# Crystals of three elements compared by transverse speed of sound, maximum zone-centre phonon frequency without LO shift and minimum optical phonon frequency

Computed with RPBE (SIESTA 5.4.2): transverse speed of sound, maximum zone-centre phonon frequency without LO shift and minimum optical phonon frequency for 9 crystals of three elements.

| crystal | transverse speed of sound (km/s) | max. phonon at Γ, no LO shift (cm⁻¹) | min. optical phonon at Γ (cm⁻¹) |
|---|---|---|---|
| HfNbC2 (P4/mmm) | 4.3 | 602.51 | 180.1 |
| TaNbC2 (P4/mmm) | 4.2 | 588.74 | 171.9 |
| TaWMo2 (P2/m) | 2.8 | 231.32 | 141.5 |
| In3AsP2 (Imm2) | 2.5 | 302.04 | 58.4 |
| CaPdBr6 (R-3) | 1.4 | 210.08 | 48.5 |
| In2AsP (P3m1) | 2.4 | 302.99 | 37.8 |
| PdPtCl8 (Imm2) | 1.5 | 335.56 | 24.5 |
| PdPtBr8 (Imm2) | 1.0 | 220.98 | 13.9 |
| SrTiO3 (cubic perovskite) | 4.6 | 494.40 | -176.2 |

- Crystals with a higher maximum zone-centre phonon frequency without LO shift mostly have a higher transverse speed of sound too.
- PdPtCl8 breaks the pattern relative to TaWMo2, with a higher maximum zone-centre phonon frequency without LO shift (335.56 cm⁻¹ vs 231.32 cm⁻¹) but a lower transverse speed of sound (1.5 km/s vs 2.8 km/s).
- For the 3 entries that contain palladium, the transverse speed of sound averages 1.3 km/s. The remaining ones average 3.5 km/s.

The negative values here mark imaginary phonon frequencies, and those mean the structure isn't stable in this form.